### Bulk modulus, maximum zone-centre phonon frequency without LO shift and shear modulus in a set of crystals of space group Pmm2

The table below lists the bulk modulus, maximum zone-centre phonon frequency without LO shift and shear modulus of 10 crystals of space group Pmm2, as calculated with SevenNet-l3i5 in SevenNet.

```
crystal	bulk modulus (GPa)	max. phonon at Γ, no LO shift (cm⁻¹)	shear modulus (GPa)
ZrTaNb2N4	293	790.04	145
Nb4AsP3	180	332.00	93
Ti2WMoSi4	168	399.58	59
Sr2ZrHfO6	144	745.53	65
Mg3Cd3Cu2O8	130	500.30	42
GaCu6Ge	130	230.37	25
Al4As3P	72	406.78	33
Cs2TaNbO6	66	861.54	31
BeCdSeS	63	518.41	24
SrTi2PbO6	53	742.79	36
```

Of the crystals listed, Cs2TaNbO6 has the highest maximum zone-centre phonon frequency without LO shift, 861.54 cm⁻¹, and GaCu6Ge the lowest, 230.37 cm⁻¹. Sorting the crystals by maximum zone-centre phonon frequency without LO shift gives no recognizable order in the bulk modulus. Of the crystals in the table, 4 contain oxygen. Their mean maximum zone-centre phonon frequency without LO shift is 712.54 cm⁻¹, and that of the others 446.20 cm⁻¹.